We list below the mean nearest-neighbour distance and band gap of 10 crystals that contain aluminium. None of these numbers is measured: all come from vdW-DF-cx calculations run in SIESTA.

| crystal | structure | mean nearest-neighbour distance (Å) | band gap (eV) |
|---|---|---|---|
| YAlO3 | R32 | 2.0177 | 4.0 |
| MgZnAl2Ga2O8 | Imm2 | 1.9525 | 3.4 |
| Al2GaInN4 | P-42m | 1.9553 | 2.0 |
| AlGaIn2O6 | R3 | 1.9724 | 1.9 |
| InAlSb2 | P-4m2 | 2.7355 | 0.4 |
| AlAuSe2 | R3m | 2.4641 | 0.0 |
| Al2In | Cmcm | 2.8836 | 0.0 |
| TaAl3 | I4/mmm | 2.7209 | 0.0 |
| AlCoNi | P3m1 | 2.4649 | 0.0 |
| CaAl2 | cubic Laves | 2.9805 | 0.0 |

Crystals with a larger mean nearest-neighbour distance mostly have a smaller band gap. InAlSb2 and AlAuSe2 go against this. Although InAlSb2 has the larger mean nearest-neighbour distance of the two (2.7355 Å and 2.4641 Å), its band gap of 0.4 eV is larger than the 0.0 eV of AlAuSe2. A further exception is found for YAlO3 and Al2GaInN4. The mean nearest-neighbour distance of YAlO3 is larger (2.0177 Å against 1.9553 Å), but its band gap of 4.0 eV is larger than the 2.0 eV of Al2GaInN4. The mean nearest-neighbour distance ranges from 1.9525 Å for MgZnAl2Ga2O8 up to 2.9805 Å for CaAl2.